# Young's modulus and volume per atom in a set of crystals that contain scandium

This table gives calculated values of the Young's modulus and volume per atom for 9 crystals that contain scandium, with every calculation done in the unnamed code at the PBEsol level.

```
crystal      structure  Young's modulus (GPa)  volume per atom (Å³)
ScZrTaO6        P4_2nm                  250.7                  12.1
Sr2ScMnO5F        Pmmm                  226.4                  12.2
Sc3Al3Ga2Pt      P-62m                  191.1                  17.3
Sc2Ga5InN8       P-42m                  177.8                  12.5
Sc6Al2O          Fm-3m                  131.5                  18.6
Sc2Se3            Immm                   83.1                  23.5
YSc3N            Pm-3m                   65.9                  19.2
LaScIn2O6        P-6m2                   65.0                  14.6
LaScSn          I4/mmm                   57.3                  28.4
```

Of all the crystals in the table, ScZrTaO6 has the highest Young's modulus at 250.7 GPa, while LaScSn has the lowest Young's modulus at 57.3 GPa. In most cases, the crystals with a higher Young's modulus are the ones whose volume per atom is smaller, so the two properties tend to change in opposite directions. When Sc6Al2O and LaScIn2O6 are compared, the tendency is reversed: Sc6Al2O has the higher Young's modulus, 131.5 GPa against 65.0 GPa, yet its volume per atom is larger, 18.6 Å³ against 14.6 Å³.